Point defects in crystals that contain oxygen and their calculated gap between filled and empty levels and maximum atomic spin moment

In the table below are the gap between filled and empty levels and maximum atomic spin moment of 9 point defects in crystals that contain oxygen. These values were not taken from elsewhere but calculated by us with B1WC in VASP 6.6.1. All calculations start from structures that had previously been relaxed with r2SCAN.

| crystal | crystal structure | defect | gap between filled and empty levels (eV) | max. spin moment of an atom (μB) |
|---|---|---|---|---|
| LiTaO3 | R3c | Zn-doped, cell of 40 atoms | 1.554 | 0.706 |
| MgO | rock salt | Au-doped, cell of 32 atoms | 1.976 | 0.523 |
| SiO2 | P3_221 | Cd-doped, cell of 54 atoms | 1.143 | 0.452 |
| BiVO4 | I4_1/amd | W-doped, cell of 36 atoms | 0.000 | 0.431 |
| ZrO2 | P2_1/c | 25% Lu | 0.000 | 0.321 |
| LaAlO3 | R-3c | 25% Pb | 0.828 | 0.294 |
| ZnAg2SiO4 | Pc | As-doped, cell of 32 atoms | 0.892 | 0.196 |
| Sr2SnO4 | Cmce | In-doped, cell of 28 atoms | 0.000 | 0.188 |
| TiZnO3 | R3c | In-doped, cell of 40 atoms | 0.000 | 0.142 |

In most cases, the crystals whose maximum atomic spin moment is larger are also those whose gap between filled and empty levels is larger. Against this trend, W-doped BiVO4 combines a larger maximum atomic spin moment than As-doped ZnAg2SiO4 (0.431 μB versus 0.196 μB) with a gap between filled and empty levels that is smaller (0.000 eV versus 0.892 eV). The maximum atomic spin moment ranges from 0.142 μB for In-doped TiZnO3 up to 0.706 μB for Zn-doped LiTaO3.